Computed Fermi velocity, formation energy and lattice parameter a of crystals with the half-Heusler structure that contain arsenic

Calculations with r2SCAN in the unnamed code give the Fermi velocity, formation energy and lattice parameter a of 6 crystals with the half-Heusler structure that contain arsenic. The table collects the results.

```
crystal  mean Fermi velocity (×10⁵ m/s)  formation energy (eV/atom)  a (Å)
NiSiAs                              6.3                     -0.0691  5.645
CuGeAs                              5.1                      0.1756  5.957
PtGeAs                              8.0                     -0.2090  6.069
GaNiAs                              7.0                     -0.2790  5.681
NiGeAs                              6.5                     -0.0660  5.765
PdGeAs                              7.4                     -0.1184  6.066
```

The formation energy and the Fermi velocity tend to move in opposite directions. Where the formation energy is higher, the Fermi velocity is mostly lower. Compare PtGeAs and GaNiAs. The formation energy of PtGeAs is higher, at -0.2090 eV/atom against -0.2790 eV/atom. Yet its Fermi velocity is higher: 8.0 ×10⁵ m/s against 7.0 ×10⁵ m/s. A single element changes in the series NiGeAs -0.0660 eV/atom, PdGeAs -0.1184 eV/atom, PtGeAs -0.2090 eV/atom, each time to the one below it. The formation energy goes down each time. The formation energy reaches its maximum for CuGeAs and its minimum for GaNiAs. The two values are 0.1756 eV/atom and -0.2790 eV/atom.